# Films with (11-20) faces, with calculated minimum direct gap, electron affinity and ionisation energy

The table below lists the minimum direct gap, electron affinity and ionisation energy of 20 films with (11-20) faces, all calculated with HSE06@PBE in GPAW 26.7.0. Before these calculations, all structures were relaxed with PBEsol.

```
crystal	crystal structure	film	minimum direct gap (eV)	electron affinity (eV)	ionisation energy (eV)
AlBBiAs(11-20)	R3m	7.9 Å	1.387	3.86	4.866
CaCdF4(11-20)	R-3m	7.6 Å	6.403	2.56	8.693
LaAgO2(11-20)	R-3m	5.7 Å	3.611	1.42	4.889
Al2O3(11-20)	R3m	7.5 Å	5.094	3.07	8.042
MgCd2S3(11-20)	P3m1	8.2 Å	3.101	3.75	6.848
ZnCdTeSe(11-20)	P3m1	6.4 Å	2.671	3.45	6.125
Al2GaP3(11-20)	P3m1	3.9 Å	3.032	3.47	6.359
BN(11-20)	wurtzite	6.4 Å	5.517	2.29	7.359
CdPbS2(11-20)	R-3m	6.0 Å	1.145	3.90	5.048
Cs2BrCl(11-20)	R-3m	5.0 Å	5.272	1.13	6.399
AlGaInAs3(11-20)	P3m1	6.2 Å	1.224	4.58	5.477
Si5Ge(11-20)	P3m1	5.8 Å, H-capped	2.155	3.06	5.214
Ca2SbBr(11-20)	P-6m2	10.6 Å	2.109	2.68	4.794
B2PN(11-20)	–	7 Å, P at the surface	1.749	4.43	5.413
CdZnS2(11-20)	R3m	7.9 Å	3.044	3.73	6.776
Zn2HgTe3(11-20)	P3m1	4.4 Å	2.660	3.04	5.704
In2AsP(11-20)	R3m	8.5 Å	1.653	3.73	5.385
YHSe(11-20)	P-6m2	5.7 Å	2.028	2.78	4.810
NaTlF2(11-20)	R-3m	3.5 Å	5.258	1.63	6.884
AlB3N4(11-20)	P3m1	4.0 Å	3.071	3.12	6.133
```

Of all entries, AlGaInAs3(11-20) shows the largest electron affinity (4.58 eV). At the other end stands Cs2BrCl(11-20), with 1.13 eV. Taken as a whole, the entries with a larger electron affinity show a smaller minimum direct gap in most cases. One departure concerns MgCd2S3(11-20) and YHSe(11-20). The electron affinity is 3.75 eV for MgCd2S3(11-20) and 2.78 eV for YHSe(11-20), while the minimum direct gap is 3.101 eV and 2.028 eV respectively, so the minimum direct gap of MgCd2S3(11-20) is larger despite the larger electron affinity. Likewise, CdZnS2(11-20) has a larger electron affinity than Ca2SbBr(11-20) (3.73 eV and 2.68 eV, respectively), but a larger minimum direct gap (3.044 eV and 2.109 eV). With electron affinities of 3.07 eV and 3.06 eV, Al2O3(11-20) and Si5Ge(11-20) are nearly alike in this respect, but their minimum direct gaps, 5.094 eV and 2.155 eV, are clearly apart. Averaged over the 3 crystals that contain arsenic, the electron affinity is 4.06 eV. The remaining crystals average 2.91 eV.